Calculated band gaps of crystals of space group Pm that contain oxygen

Calculated values (LDA, VASP) of the band gaps are tabulated for 9 crystals of space group Pm that contain oxygen. Geometries: relaxed earlier with PBEsol. The column of mean atomic mass was obtained from the formula alone.

```
crystal      mean atomic mass (u)  band gap (eV)
Zr3HfO8                        48           4.21
BiSbAs2O8                      51           3.15
HfSiGe2O8                      40           1.77
MgZn2CdO4                      41           0.78
HfMoO5                         51           0.57
Mg2Zn3Cd3O8                    44           0.53
Mg2Cd3Hg3O8                    70           0.15
Mg2Cd3Co3O8                    43           0.00
MgCdCu2O4                      41           0.00
```

In this set, the band gap and the mean atomic mass appear unrelated. Averaged over the 5 crystals that contain cadmium, the band gap is 0.29 eV. Over the remaining crystals it is 2.42 eV.